Films with (11-20) faces, with computed minimum direct gap, electron affinity and ionisation energy

For 14 films with (11-20) faces, the minimum direct gap, electron affinity and ionisation energy were calculated with HSE03, using VASP 6.6.1, and the results are collected in the following table. The crystal structures had been relaxed with PBEsol before these calculations were made.

| crystal | crystal structure | film | minimum direct gap (eV) | electron affinity (eV) | ionisation energy (eV) |
|---|---|---|---|---|---|
| Mg2BrCl3(11-20) | P-6m2 | 6.5 Å | 4.1 | 3.32 | 7.394 |
| LiAlS2(11-20) | P3m1 | 11.3 Å | 3.3 | 3.42 | 6.615 |
| AlBN2(11-20) | – | 7 Å, Al at the surface | 3.2 | 2.47 | 5.497 |
| Be3CdSeS3(11-20) | R3m | 9.0 Å | 2.8 | 3.37 | 5.817 |
| CdPbSeS(11-20) | R3m | 6.1 Å | 2.6 | 2.97 | 5.530 |
| CdHgSeS(11-20) | R3m | 4.2 Å | 2.2 | 3.81 | 6.020 |
| Al2AsP(11-20) | R3m | 7.9 Å | 2.1 | 4.18 | 5.901 |
| LiScS2(11-20) | P-6m2 | 17.4 Å | 2.0 | 3.43 | 5.457 |
| Ge2SnSe2S(11-20) | P3m1 | 4.0 Å | 1.8 | 3.67 | 5.090 |
| B2PN(11-20) | R3m | 7.2 Å | 1.5 | 4.52 | 5.346 |
| BeSiP2(11-20) | – | 11 Å, P at the surface | 1.4 | 4.97 | 5.583 |
| In2CS(11-20) | P3m1 | 7.6 Å | 1.1 | 4.17 | 5.171 |
| In3SbAs2(11-20) | P3m1 | 6.6 Å | 1.0 | 4.40 | 5.081 |
| AlIn2Sb2As(11-20) | P3m1 | 6.6 Å | 0.8 | 4.55 | 5.133 |

At one end of the range lies Mg2BrCl3(11-20), whose minimum direct gap of 4.1 eV is the largest in the table. At the other end lies AlIn2Sb2As(11-20), with 0.8 eV. A tendency can be seen in the table: where the electron affinity is larger, the minimum direct gap is usually smaller. The trend does not hold for LiAlS2(11-20) and CdPbSeS(11-20): although LiAlS2(11-20) has the larger electron affinity of the two (3.42 eV against 2.97 eV), its minimum direct gap of 3.3 eV is larger than the 2.6 eV of CdPbSeS(11-20). If the crystals that contain indium are taken separately, 3 in number, their mean minimum direct gap is found to be 1.0 eV, compared with 2.5 eV for the remainder.